## Heat capacity at 300 K, entropy at 298 K and longitudinal speed of sound of crystals of two elements

The table below lists the heat capacity at 300 K, entropy at 298 K and longitudinal speed of sound of 12 crystals of two elements, all calculated with PBE in VASP.

| crystal | structure | isobaric heat capacity at 300 K (J/(K·mol of atoms)) | entropy at 298 K (J/(K·mol of atoms)) | longitudinal speed of sound (km/s) |
|---|---|---|---|---|
| SnSb | rock salt | 25.96 | 49.9 | 3.575 |
| InPd | CsCl type | 26.02 | 46.6 | 3.845 |
| HgS | zinc blende | 23.78 | 45.2 | 3.157 |
| YCu | CsCl type | 25.34 | 43.7 | 4.405 |
| BaS | rock salt | 24.58 | 40.5 | 4.223 |
| BaO | rock salt | 24.36 | 37.5 | 4.455 |
| InP | zinc blende | 22.84 | 32.8 | 4.701 |
| LiCl | rock salt | 25.48 | 30.8 | 5.367 |
| CaF2 | fluorite | 22.90 | 24.3 | 6.477 |
| LiF | rock salt | 21.66 | 18.6 | 7.190 |
| ZrH2 | I4/mmm | 10.16 | 11.6 | 5.538 |
| NbH2 | fluorite | 9.94 | 11.6 | 6.576 |

Of all the crystals in the table, LiF has the highest longitudinal speed of sound at 7.190 km/s, while HgS has the lowest at 3.157 km/s. On the whole, the longitudinal speed of sound runs against the entropy at 298 K: where the entropy at 298 K is higher, the longitudinal speed of sound tends to be lower. The tendency does not hold for LiF and ZrH2. Although the entropy at 298 K of LiF is higher (18.6 J/(K·mol of atoms) against 11.6 J/(K·mol of atoms)), its longitudinal speed of sound is higher than that of ZrH2 (7.190 km/s against 5.538 km/s).